Listed below are 13 crystals that contain rhodium together with their formation energy, Fermi velocity and density of states near the Fermi level, as obtained from calculations with PBE in CP2K 2026.2.

| crystal | formation energy (eV/atom) | mean Fermi velocity (×10⁵ m/s) | DOS within 0.2 eV of the Fermi level (states/eV per atom) |
|---|---|---|---|
| Co2RhRu (C2/m) | 0.1421 | 3.0 | 1.509 |
| Zn2RhRu (Heusler) | −0.0627 | 3.3 | 1.310 |
| Co3Rh (Cu3Au type) | 0.0485 | 2.9 | 1.269 |
| Co2Rh (CdI2 type) | 0.0620 | 3.3 | 1.191 |
| Rh2Ir (CdI2 type) | −0.0116 | 5.3 | 1.185 |
| RhRu3 (Cu3Au type) | 0.0747 | 6.0 | 1.013 |
| TiRh2W (P4/mmm) | −0.3977 | 3.8 | 0.897 |
| TiAlCoRh (P4mm) | −0.7197 | 2.6 | 0.653 |
| MgRhAs2 (R3m) | −0.0712 | 4.6 | 0.576 |
| YRh (CsCl type) | −0.8561 | 4.9 | 0.544 |
| Mn2PdRh (P4/mmm) | −0.2887 | 3.8 | 0.521 |
| RhO2 (fluorite) | −0.4853 | 4.6 | 0.463 |
| Al2RhIr (P4/mmm) | −0.9777 | 4.3 | 0.307 |

As a rule, though not without exceptions, a higher density of states near the Fermi level is accompanied by a higher formation energy. The trend does not hold for all pairs. The density of states near the Fermi level of Zn2RhRu is higher than that of RhRu3 (1.310 states/eV per atom against 1.013 states/eV per atom), but its formation energy is lower (−0.0627 eV/atom against 0.0747 eV/atom). Another case of this kind concerns TiAlCoRh and Mn2PdRh. The density of states near the Fermi level of TiAlCoRh, at 0.653 states/eV per atom, is higher than the 0.521 states/eV per atom found for Mn2PdRh. Nevertheless, its formation energy is lower, with −0.7197 eV/atom compared with −0.2887 eV/atom. The highest formation energy in the table belongs to Co2RhRu (0.1421 eV/atom), whereas the lowest formation energy is found for Al2RhIr (−0.9777 eV/atom).